The following table gives net spin moments per atom for 8 crystals that contain yttrium. The values were obtained from r2SCAN calculations performed with VASP 6.6.1. Prior to these calculations, all structures were relaxed using PBE+U. The mean atomic mass is not a calculated result but follows directly from the chemical formula.

\begin{tabular}{lrrr}
\hline
crystal & structure & net moment per atom (μB) & mean atomic mass (u) \\
\hline
CaYCr2O6 & Pmn2\_1 & 0.500 & 32.90 \\
Y2CrCoO6 & P2\_1/c & 0.300 & 38.47 \\
YVAgO4 & P4/nmm & 0.038 & 44.53 \\
Lu3YV4O16 & C222 & 0.000 & 44.73 \\
Ba2Y2Ni4O11 & Cmmm & 0.210 & 45.43 \\
Ba2YFe3O8 & P4/mmm & 0.000 & 47.08 \\
Ba2YFe4O8 & Cmmm & 0.066 & 47.66 \\
Ba6Y2Fe4O15 & C2 & 0.000 & 54.27 \\
\hline
\end{tabular}

For the 3 crystals that contain iron, the net spin moment per atom averages 0.022 μB. The remaining crystals average 0.210 μB. The table shows net spin moment per atom and mean atomic mass moving in opposite directions: where the net spin moment per atom is larger, the mean atomic mass is mostly lower. The tendency does not hold for Ba2YFe4O8 and Lu3YV4O16. Although Ba2YFe4O8 has a larger net spin moment per atom (0.066 μB, against 0.000 μB for Lu3YV4O16), its mean atomic mass of 47.66 u is higher than the 44.73 u of Lu3YV4O16.